**Elastic constant C33, minimum optical phonon frequency, formation energy and Debye temperature of crystals that contain gallium**

Here we present elastic constant C33, minimum optical phonon frequency, formation energy and Debye temperature for 15 crystals that contain gallium, all calculated with PBEsol in VASP 6.6.1.

```
crystal,C33 (GPa),min. optical phonon at Γ (cm⁻¹),formation energy (eV/atom),elastic Debye temperature (K)
AlGa2In2Sb5 (R3m),91.1,26,-0.0763,225
GaIn3As3P (R3m),117.9,37,-0.1912,263
GaIn2As2P (P-4m2),92.5,40,-0.2207,278
GaTlAsP (R3m),120.9,44,-0.0520,256
AlGa2In2As5 (I-4m2),95.5,46,-0.2731,293
AlGaIn4N6 (P3m1),286.8,51,-0.2922,440
Ga3As2N (I-4m2),127.1,64,-0.1621,367
LiGaSe2 (I-42d),52.9,66,-0.8849,235
ScGa2InO6 (P3m1),278.3,78,-2.1920,468
AlGa3P4 (P-4m2),132.8,84,-0.4458,451
BaAlGa (P-6m2),64.5,85,-0.3525,257
Ga2TeS (R-3m),83.6,86,-0.2790,230
ScAl2GaN4 (P3m1),290.9,97,-1.2917,631
CaGaGeH (P3m1),70.5,149,-0.4861,396
Cr2Ga (I4/mmm),302.6,210,-0.0648,530
```

The Debye temperature ranges from 225 K for AlGa2In2Sb5 to 631 K for ScAl2GaN4. Crystals with a higher Debye temperature tend to have a higher elastic constant C33 as well. Compare CaGaGeH and GaTlAsP: the Debye temperature is higher for CaGaGeH (396 K against 256 K), while the elastic constant C33 of CaGaGeH is lower (70.5 GPa against 120.9 GPa). On average, the Debye temperature is 479 K for the 3 crystals that contain nitrogen and 324 K for the others.